The table lists the Young's modulus, longitudinal speed of sound and elastic constant C12 of 17 crystals of three elements, which we calculate with PBEsol in GPAW.

```
crystal                Young's modulus (GPa)  longitudinal speed of sound (km/s)  C12 (GPa)
KNa2Bi (Heusler)                          30                               2.899      12.84
AgInTe2 (I-42d)                           40                               3.279      39.39
ZnCuAs (half-Heusler)                     42                               4.029      87.63
Mg4Se3S (P-43m)                           43                               4.858      44.60
Al2HgTe4 (I-4)                            44                               3.064      19.48
PbClF (P4/nmm)                            57                               3.430      47.28
ZnIn2S4 (P-42m)                           58                               4.141      34.66
In4SbP3 (P-43m)                           73                               4.359      47.40
Li6SeS2 (I4/mmm)                          73                               6.179      18.17
LiAlSn (half-Heusler)                     80                               4.862      31.33
LiGaGe (half-Heusler)                     93                               4.756      34.87
AlIn2P3 (I-4m2)                           93                               5.458      34.51
MnNiSb (half-Heusler)                    147                               5.080      96.91
HfSO (P2_13)                             161                               5.301     114.42
TiTaMo (P3m1)                            172                               5.025     177.60
TaNbMo (P3m1)                            177                               4.982     173.61
TiAl2Rh (P4/mmm)                         179                               6.529     139.02
```

Sorting the rows by Young's modulus shows that the longitudinal speed of sound mostly grows along with it, so a higher Young's modulus tends to mean a higher longitudinal speed of sound. TaNbMo and Li6SeS2 go against this tendency: TaNbMo has the higher Young's modulus (177 GPa against 73 GPa), yet its longitudinal speed of sound is lower, 4.982 km/s against 6.179 km/s. The Young's modulus of TaNbMo is 177 GPa and that of TiAl2Rh is 179 GPa, almost the same, yet the longitudinal speed of sound differs clearly, 4.982 km/s against 6.529 km/s.